Change in volume per atom, maximum gap near the Fermi level, maximum atomic spin moment and distance to the site's neighbours of point defects in crystals that contain lanthanum

This table holds calculated change in volume per atom, maximum gap near the Fermi level, maximum atomic spin moment and distance to the site's neighbours for 6 point defects in crystals that contain lanthanum. The method is PBEsol, and the program is VASP 6.6.1.

```
crystal	crystal structure	defect	change in volume (%)	max. gap near the Fermi level (eV)	max. spin moment of an atom (μB)	mean distance to neighbours (Å)
KLaSiS4	P2_1/m	12.5% Cl	0.6	1.094	0.18	2.863
LaTaO4	Cmc2_1	6.25% P	3.1	1.578	0.29	2.454
LaB2ClO4	P-1	Ge-doped, cell of 32 atoms	3.3	1.937	0.32	1.814
LaBr3	P6_3/m	S-doped, cell of 24 atoms	-0.7	2.492	0.42	2.933
LaAlO3	Imma	12.5% Ce	-0.2	3.429	0.98	2.666
KLaF4	Pmn2_1	Ca-doped, cell of 24 atoms	-2.7	6.930	0.21	2.263
```

- The change in volume per atom ranges from -2.7 % for Ca-doped KLaF4 up to 3.3 % for Ge-doped LaB2ClO4.
- Crystals with a larger maximum gap near the Fermi level mostly have a smaller change in volume per atom.
- Compare Ge-doped LaB2ClO4 and KLaSiS4 with 12.5% Cl. The maximum gap near the Fermi level of Ge-doped LaB2ClO4 is larger, 1.937 eV against 1.094 eV, but its change in volume per atom is larger: 3.3 % against 0.6 %.
- If we group by whether the crystals contain oxygen, the 3 that do average 2.1 % in change in volume per atom, and the others -0.9 %.